## Calculated values of mean nearest-neighbour distance and band gap for crystals that contain fluorine

Calculations with PBEsol+D3(BJ), carried out in SIESTA, gave the mean nearest-neighbour distance and band gap of 7 crystals that contain fluorine shown in the table.

| crystal | structure | mean nearest-neighbour distance (Å) | band gap (eV) |
|---|---|---|---|
| MgF2 | fluorite | 2.1314 | 6.3 |
| BaF2 | fluorite | 2.6421 | 6.9 |
| Cs2AgBiF6 | Fm-3m | 2.4701 | 2.5 |
| RbCdF3 | cubic perovskite | 2.3734 | 3.1 |
| H6CNF | R3m | 1.1543 | 6.3 |
| SrAgSF | P4/nmm | 2.5354 | 1.4 |
| LuOF | R-3m | 2.2548 | 5.1 |

Of the crystals in the table, BaF2 had the largest mean nearest-neighbour distance (2.6421 Å) and H6CNF the smallest mean nearest-neighbour distance (1.1543 Å). The data gave no indication that the band gap and the mean nearest-neighbour distance were related.